# Transverse speed of sound and elastic constant C11, computed for crystals that contain oxygen

The following table gives transverse speed of sound and elastic constant C11 for 12 crystals that contain oxygen, as calculated by MACE at the MACE-MPA-0 level.

| crystal | structure | transverse speed of sound (km/s) | C11 (GPa) |
|---|---|---|---|
| Cd2SeO | P-4m2 | 1.421 | 93.04 |
| In2Cu2O5 | P6_3/mmc | 2.038 | 187.50 |
| Zn4AlInO7 | P6_3/mmc | 3.027 | 210.75 |
| BaSrHfTaO6 | F-43m | 3.069 | 290.27 |
| Zn3SiO5 | P4/nmm | 3.190 | 215.61 |
| Ba2NbRuO6 | P4/mmm | 3.254 | 256.25 |
| Ti3Ag2P6TeO24 | R3 | 3.360 | 133.15 |
| HfVO4 | I4_1md | 3.558 | 388.51 |
| Sr2TaAlO6 | P4/mmm | 3.966 | 330.04 |
| AlGa3O6 | R3 | 4.188 | 381.34 |
| K2TaVO6 | Fm-3m | 4.432 | 341.29 |
| Mg3ZnO4 | Pm-3m | 4.826 | 257.62 |

The data show a general tendency for elastic constant C11 to increase as transverse speed of sound increases. Mg3ZnO4 departs from the tendency relative to HfVO4: transverse speed of sound 4.826 km/s against 3.558 km/s, elastic constant C11 257.62 GPa against 388.51 GPa. Its elastic constant C11 is thus lower although its transverse speed of sound is higher. Calculations like these do not establish that every listed crystal can be made. Some are known only on paper.